**A survey of crystals that contain zirconium by calculated transverse speed of sound, elastic constant C44 and elastic constant C12**

For 9 crystals that contain zirconium, the transverse speed of sound, elastic constant C44 and elastic constant C12 listed here were calculated with PET-MAD-S 1.6, using UPET. The mean atomic mass is given by the chemical formula alone and was not calculated.

```
crystal     structure  transverse speed of sound (km/s)  C44 (GPa)  mean atomic mass (u)  C12 (GPa)
ZrHf3N4         Pm-3m                               3.3         89                  85.3       77.6
ZrNbCN           P3m1                               4.7        140                  52.5      147.7
ZrWMo4N6         P3m1                               4.2        235                  61.9      189.1
ZrV2      cubic Laves                               2.2         23                  64.4       76.9
Zr2HfN3        I4/mmm                               3.8        101                  67.2      184.1
ZrAl2     cubic Laves                               4.6         93                  48.4       37.9
ZrTi7S8         P-6m2                               4.1         99                  42.7       65.4
ZrNbC2         P4/mmm                               4.9        140                  52.0      181.4
Zr3Hf2N5         R-3m                               3.7        171                  70.1      113.6
```

Crystals with a higher elastic constant C12 mostly have a higher elastic constant C44 as well. An exception appears with Zr2HfN3 and Zr3Hf2N5. Although Zr2HfN3 has the higher elastic constant C12 (184.1 GPa against 113.6 GPa), its elastic constant C44 of 101 GPa is lower than the 171 GPa of Zr3Hf2N5. Of the crystals listed, ZrWMo4N6 has the highest elastic constant C12, 189.1 GPa, and ZrAl2 the lowest, 37.9 GPa. Among the 5 crystals that contain nitrogen, the mean elastic constant C12 is 142.4 GPa, compared with 90.4 GPa for the remaining ones.